### Results for point defects in crystals that contain hafnium: density of states near the Fermi level, distance to the site's neighbours and change in volume per atom

Below are 15 point defects in crystals that contain hafnium. Their density of states near the Fermi level, distance to the site's neighbours and change in volume per atom come from PBEsol calculations run in the unnamed plane-wave code.

```
crystal,crystal structure,defect,DOS within 0.4 eV of the Fermi level (states/eV per atom),mean distance to neighbours (Å),change in volume (%)
HfTa4C5,R-3m,5% N,0.27,2.279,-0.127
HfNbC2,P4/mmm,"Ti-doped, cell of 32 atoms",0.28,2.213,-1.135
Hf3W3C5,Cm,20% B,0.29,2.246,1.972
Hf3Ti3C2N4,Cm,"Zr-doped, cell of 36 atoms",0.30,2.244,1.289
HfTi3CN3,R3m,"Bi-doped, cell of 32 atoms",0.34,2.340,2.797
HfTi4N5,R-3m,20% C,0.36,2.129,1.257
Hf2Ti5N7,C2/m,14.3% C,0.37,2.136,0.889
Hf2SiC,Pmn2_1,"Sb-doped, cell of 32 atoms",0.47,2.923,2.728
Hf3Ni2Si3,Cmcm,8.33% Ge,0.48,2.443,0.374
HfNi2Si2,I4/mmm,"Ta-doped, cell of 45 atoms",0.54,2.934,-0.586
Hf4Co7Ge6,Im-3m,"Ti-doped, cell of 34 atoms",0.55,2.721,-0.852
Hf2Cu,I4/mmm,"Co-doped, −0.8% biaxial strain in the (001) plane, cell of 27 atoms",0.59,2.889,-0.696
HfW2,cubic Laves,"Na-doped, cell of 24 atoms",0.62,3.173,0.102
BaHfZn2,P4/mmm,"Zr-doped, cell of 32 atoms",0.64,2.830,0.292
HfNb2,P-3m1,25% Mn,1.30,2.978,-5.096
```

Sorting by density of states near the Fermi level roughly sorts by distance to the site's neighbours as well, in the same direction. HfTi4N5 with 20% C and HfTa4C5 with 5% N go the other way. Although the density of states near the Fermi level of HfTi4N5 with 20% C is higher (0.36 states/eV per atom versus 0.27 states/eV per atom), its distance to the site's neighbours of 2.129 Å is smaller than the 2.279 Å found for HfTa4C5 with 5% N. The mean density of states near the Fermi level is 0.33 states/eV per atom for the 6 crystals that contain carbon and 0.61 states/eV per atom for those that do not. No crystal here has a density of states near the Fermi level above that of HfNb2 with 25% Mn, which is 1.30 states/eV per atom, and none has one below that of HfTa4C5 with 5% N, which is 0.27 states/eV per atom.